Volume per atom, density and minimum direct gap of crystals of two elements

Below are the calculated volume per atom, density and minimum direct gap of 14 crystals of two elements. The calculations used SCAN+rVV10 as implemented in VASP.

| crystal | volume per atom (Å³) | density (g/cm³) | minimum direct gap (eV) |
|---|---|---|---|
| BeS (P-3m1) | 15.75 | 2.17 | 5.194 |
| BN (P6_3/mmc) | 8.76 | 2.35 | 5.120 |
| SiS2 (I-42d) | 21.64 | 2.36 | 3.497 |
| CaF2 (fluorite) | 13.34 | 3.24 | 8.161 |
| SnF3 (Fm-3m) | 20.39 | 3.58 | 3.812 |
| MgTe (P4_2/mnm) | 34.70 | 3.63 | 2.988 |
| GeS (P3m1) | 23.55 | 3.69 | 2.034 |
| ZnS (zinc blende) | 19.24 | 4.21 | 2.702 |
| Te2C (Pbcn) | 33.86 | 4.37 | 0.912 |
| GeSe (P3m1) | 26.36 | 4.77 | 1.103 |
| SnS (Cmcm) | 23.82 | 5.26 | 0.925 |
| ZrO2 (P4_2/mnm) | 12.78 | 5.34 | 4.091 |
| CdSe (wurtzite) | 28.41 | 5.59 | 0.975 |
| HfSe2 (R-3m) | 25.69 | 7.25 | 1.699 |

On the whole, minimum direct gap and density move in opposite directions here: where the minimum direct gap is larger, the density is mostly lower. The tendency does not hold for ZrO2 and GeS. Although the minimum direct gap of ZrO2 is larger (4.091 eV compared with 2.034 eV), its density of 5.34 g/cm³ is higher than the 3.69 g/cm³ of GeS. The comparison of HfSe2 with Te2C also runs against the tendency. The minimum direct gap of HfSe2 is larger (1.699 eV versus 0.912 eV), but its density is higher (7.25 g/cm³ versus 4.37 g/cm³). The highest density in the table belongs to HfSe2 (7.25 g/cm³), the lowest to BeS (2.17 g/cm³). The mean density is 5.87 g/cm³ for the 3 crystals that contain selenium and 3.65 g/cm³ for all other entries.